## Crystals that contain chlorine: maximum atomic spin moment and band gap

We run CP2K with LDA on 7 crystals that contain chlorine and report their calculated maximum atomic spin moment and band gap in the table. The crystal structures stem from an earlier rVV10 relaxation.

```
crystal    structure  max. spin moment of an atom (μB)  band gap (eV)
CrAlCl2O2       Pmm2                             3.061           0.79
CrCl3         P3_212                             3.153           1.40
CrCl3            R-3                             3.155           1.35
FeBrCl          P3m1                             3.608           0.00
FeBrCl         P-3m1                             3.608           0.00
FeCl2      CdI2 type                             3.627           0.00
MnAlCl2O2       Pmm2                             3.905           0.00
```

At 3.905 μB, the maximum atomic spin moment of MnAlCl2O2 exceeds that of every other crystal here, and at 3.061 μB, the maximum atomic spin moment of CrAlCl2O2 falls below all the rest. A larger maximum atomic spin moment tends to go with a smaller band gap in this set. CrCl3 (P3_212) and CrAlCl2O2 run against this tendency: CrCl3 (P3_212) has the larger maximum atomic spin moment of the two (3.153 μB against 3.061 μB), yet its band gap, 1.40 eV, is larger than that of CrAlCl2O2, 0.79 eV.